**Crystals of two elements: density, mean nearest-neighbour distance and band gap**

We calculate the density, mean nearest-neighbour distance and band gap of 8 crystals of two elements with HSE12 in VASP, and the following table reports the results. The mean atomic mass does not come from the calculations. It follows directly from the formula.

```json
[
  {"crystal": "AlN (rock salt)", "density (g/cm³)": 4.2, "mean nearest-neighbour distance (Å)": 2.0090, "mean atomic mass (u)": 20.5, "band gap (eV)": 6.6},
  {"crystal": "ScN (rock salt)", "density (g/cm³)": 4.3, "mean nearest-neighbour distance (Å)": 2.2465, "mean atomic mass (u)": 29.5, "band gap (eV)": 1.2},
  {"crystal": "InSb (wurtzite)", "density (g/cm³)": 5.7, "mean nearest-neighbour distance (Å)": 2.8227, "mean atomic mass (u)": 118.3, "band gap (eV)": 0.6},
  {"crystal": "CdTe (wurtzite)", "density (g/cm³)": 5.7, "mean nearest-neighbour distance (Å)": 2.8349, "mean atomic mass (u)": 120.0, "band gap (eV)": 1.9},
  {"crystal": "TiSe (WC type)", "density (g/cm³)": 6.4, "mean nearest-neighbour distance (Å)": 2.5679, "mean atomic mass (u)": 63.4, "band gap (eV)": 0.0},
  {"crystal": "HgTe (wurtzite)", "density (g/cm³)": 7.8, "mean nearest-neighbour distance (Å)": 2.8254, "mean atomic mass (u)": 164.1, "band gap (eV)": 0.3},
  {"crystal": "HfSe (WC type)", "density (g/cm³)": 11.4, "mean nearest-neighbour distance (Å)": 2.6926, "mean atomic mass (u)": 128.7, "band gap (eV)": 0.0},
  {"crystal": "TiPt (CsCl type)", "density (g/cm³)": 12.9, "mean nearest-neighbour distance (Å)": 2.7300, "mean atomic mass (u)": 121.5, "band gap (eV)": 0.0}
]
```

The table shows a general tendency for the mean atomic mass to rise as the mean nearest-neighbour distance rises. InSb and HfSe depart from the trend. With a mean nearest-neighbour distance of 2.8227 Å, InSb exceeds HfSe (2.6926 Å), yet the mean atomic mass of InSb, 118.3 u, is lower than that of HfSe, 128.7 u. For the mean nearest-neighbour distance, CdTe marks the upper end of the table at 2.8349 Å, and AlN marks the lower end at 2.0090 Å.